Calculations with r2SCAN in VASP gave the minimum direct gap and mean nearest-neighbour distance of 14 crystals that contain zirconium. The table below shows the results.

```
crystal      structure  minimum direct gap (eV)  mean nearest-neighbour distance (Å)
ZrSnPb2O6        Fm-3m                      3.0                                 2.22
Sr2ZrHfO6         P4mm                      4.2                                 2.20
CaZr2PbO6         Cmmm                      3.4                                 2.19
BaSrZrTiO6       F-43m                      2.9                                 2.17
ZrTi2Pb3O9      P4/mmm                      2.0                                 2.13
BaSrZrTiO6        Pmm2                      3.1                                 2.12
PbZrO3             R3m                      3.6                                 2.11
Sr2ZrTiO6         I4/m                      3.1                                 2.11
Zr3TiS2O6           Pm                      2.1                                 2.09
Zr3HfO8           C222                      4.6                                 2.06
ZrMnO3             R-3                      3.0                                 2.06
ZrO2              Pbca                      4.3                                 2.06
ZrTi2O6          P-3m1                      2.1                                 2.06
ZrSi3GeSnN8        R3m                      1.4                                 1.91
```

The mean nearest-neighbour distance does not follow the minimum direct gap in any clear way here. Among these crystals, the mean nearest-neighbour distance is largest for ZrSnPb2O6 and smallest for ZrSi3GeSnN8. The values are 2.22 Å and 1.91 Å.